## Crystals that contain zinc compared by elastic constant C13, bulk modulus and c-axis lattice thermal conductivity at 300 K

The table lists the elastic constant C13, bulk modulus and c-axis lattice thermal conductivity at 300 K of 9 crystals that contain zinc, calculated with PET-OMAD-S in UPET.

| crystal | C13 (GPa) | bulk modulus (GPa) | c-axis lattice thermal conductivity at 300 K (W/(m K)) |
|---|---|---|---|
| ZnBeS2 (P3m1) | 42.93 | 84.5 | 25.0 |
| ZnBeS2 (I-42d) | 62.42 | 83.7 | 20.3 |
| Zn2CdS3 (P3m1) | 44.71 | 68.8 | 10.1 |
| Zn3HgSe2S2 (P3m1) | 41.72 | 63.5 | 1.3 |
| CaZn2As2 (P-3m1) | 33.17 | 62.4 | 3.1 |
| Zn2Cd2TeS3 (P3m1) | 40.03 | 56.6 | 2.0 |
| Mg2Zn2TeS3 (P3m1) | 37.03 | 55.8 | 3.2 |
| ZnCdSe2 (P3m1) | 38.31 | 55.4 | 3.8 |
| HgZnTe2 (P3m1) | 27.99 | 43.2 | 0.8 |

Broadly, a higher bulk modulus goes with a higher elastic constant C13 in this set. Despite a bulk modulus of 62.4 GPa, higher than the 55.4 GPa of ZnCdSe2, CaZn2As2 has an elastic constant C13 of 33.17 GPa, which is lower than the 38.31 GPa of ZnCdSe2. The bulk modulus of ZnBeS2 (P3m1) is 84.5 GPa and that of ZnBeS2 (I-42d) is 83.7 GPa, nearly equal, but the elastic constants C13 differ clearly, 42.93 GPa versus 62.42 GPa. Mean elastic constant C13: 44.81 GPa for the 6 crystals that contain sulfur, 33.16 GPa for the others.